We used SevenNet 0.13.0 with SevenNet-l3i5 to calculate the shear modulus, density, elastic constant C33 and elastic constant C13 of 15 crystals of three elements. The table shows the values.

```
crystal   structure  shear modulus (GPa)  density (g/cm³)  C33 (GPa)  C13 (GPa)
ZrWN2         P-3m1                  108           11.000     544.78      220.0
Zr4TiO10       R-3m                   86            5.769     310.09      197.7
V2ZnAl       P4/mmm                   39            5.711     201.74      149.3
Hf2CN        P4/mmm                  153           13.151     534.17      134.7
Zn5CuO6       P-4m2                   31            5.474     145.29      120.6
Al3Ni2Rh      P-3m1                   37            6.587     257.42      119.2
CeNO4      I4_1/amd                   28            5.035     260.04       75.7
Ga2CO           R3m                   58            5.422     172.07       62.8
MgSnN2         P3m1                   52            4.895     174.79       57.8
Zn5TeS4       I-4m2                   24            4.401      87.71       54.5
In3SbP2       I-4m2                   24            4.927      77.49       34.9
Hg3SeS2        P3m1                   13            7.278      71.85       34.2
Pt2NCl         P4_2                   13            8.445      95.93       33.8
Rb2Pb3Bi       R-3m                    7            7.257      38.73       19.7
NaEuTl2      P4/mmm                    9            8.110      34.10       17.9
```

Where the elastic constant C33 is higher, the shear modulus is usually higher too. For CeNO4 and Ga2CO the order is not as expected. CeNO4 has a higher elastic constant C33 (260.04 GPa against 172.07 GPa) and a lower shear modulus (28 GPa against 58 GPa).